## Results table: band gaps of crystals with the zinc-blende structure

For 8 crystals with the zinc-blende structure, the band gaps were calculated in VASP at the SCAN level and are listed below. Before these calculations, all structures were relaxed using PBE. The mean atomic mass is not a calculated result. It follows directly from the formula.

```json
[
  {"crystal": "CdTe", "band gap (eV)": 0.89, "mean atomic mass (u)": 120},
  {"crystal": "InP", "band gap (eV)": 0.75, "mean atomic mass (u)": 73},
  {"crystal": "BSb", "band gap (eV)": 0.88, "mean atomic mass (u)": 66},
  {"crystal": "InAs", "band gap (eV)": 0.00, "mean atomic mass (u)": 95},
  {"crystal": "InSb", "band gap (eV)": 0.00, "mean atomic mass (u)": 118},
  {"crystal": "MnSi", "band gap (eV)": 0.00, "mean atomic mass (u)": 42},
  {"crystal": "BP", "band gap (eV)": 1.54, "mean atomic mass (u)": 21},
  {"crystal": "InN", "band gap (eV)": 0.00, "mean atomic mass (u)": 64}
]
```

Across these crystals, mean atomic mass shows no clear dependence on band gap. Averaged over the 4 crystals that contain indium, the band gap is 0.19 eV, against 0.83 eV for the rest.